# Computed data for crystals that contain fluorine: formation energy, volume per atom, maximum atomic spin moment and band gap on the k-point mesh

For 9 crystals that contain fluorine, the table gives the formation energy, volume per atom, maximum atomic spin moment and band gap on the k-point mesh as calculated with PBE+U in VASP. Gaps under 0.1 eV are given as zero.

| crystal | structure | formation energy (eV/atom) | volume per atom (Å³) | max. spin moment of an atom (μB) | gap on the k-point mesh (eV) |
|---|---|---|---|---|---|
| FeRhF5 | C2/c | -2.14 | 13.79 | 3.78 | 0.87 |
| NaMn3O2F6 | P2_1/c | -2.61 | 12.36 | 4.04 | 0.89 |
| TiMnO3F2 | P2_1/m | -2.64 | 13.05 | 3.71 | 0.00 |
| V2CrO3F6 | Cc | -2.78 | 13.26 | 2.86 | 2.15 |
| Ca2Mn2Ni5F18 | P-1 | -2.85 | 12.61 | 4.67 | 4.16 |
| Cs2ZrCo3F12 | R-3m | -3.03 | 17.78 | 2.79 | 3.22 |
| NaCr3F10 | Fdd2 | -3.05 | 13.78 | 2.89 | 2.95 |
| NaCrF4 | P2_1/c | -3.08 | 13.39 | 2.90 | 3.67 |
| Sr4Mn3F14 | P-62m | -3.66 | 14.52 | 4.67 | 3.95 |

- Of all entries, FeRhF5 has the highest formation energy and Sr4Mn3F14 the lowest formation energy, with -2.14 eV/atom and -3.66 eV/atom.
- Where the formation energy is higher, the band gap on the k-point mesh is mostly smaller.
- Against this tendency, Ca2Mn2Ni5F18 has a higher formation energy than NaCr3F10 (-2.85 eV/atom and -3.05 eV/atom) and still a larger band gap on the k-point mesh (4.16 eV and 2.95 eV).